### Band gap and lattice parameter c for a set of crystals of space group Cmm2 that contain germanium

The band gap and lattice parameter c of 11 crystals of space group Cmm2 that contain germanium were obtained from r2SCAN calculations run in the unnamed code, and the results are tabulated here. No calculation was needed for the mean atomic mass, which followed from the formula.

| crystal | band gap (eV) | c (Å) | mean atomic mass (u) |
|---|---|---|---|
| SiGe2Sn3C2 | 0.000 | 5.6893 | 69 |
| Si5GeSn2 | 0.401 | 5.7844 | 56 |
| SiGe2SnO8 | 2.665 | 5.8272 | 35 |
| HfSiGe2O8 | 3.108 | 5.8547 | 40 |
| ZrSiGe2O8 | 3.050 | 5.8756 | 33 |
| WSiGe2O8 | 0.000 | 5.9446 | 40 |
| HfSiGeSnO8 | 2.890 | 5.9895 | 44 |
| Zr2TiGeO8 | 2.635 | 6.1984 | 36 |
| TiVSiGe | 0.000 | 7.4261 | 50 |
| HfTiSiGe | 0.000 | 7.4986 | 82 |
| TiNbSiGe | 0.000 | 7.5492 | 60 |

In most cases, a larger band gap went with a lower mean atomic mass. One counterexample was Si5GeSn2, whose band gap of 0.401 eV was larger than that of WSiGe2O8, at 0.000 eV. Its mean atomic mass, 56 u, was nevertheless higher than the 40 u found for WSiGe2O8. Averaged over the 6 crystals that contain oxygen, the band gap was 2.391 eV. For the rest it was 0.080 eV.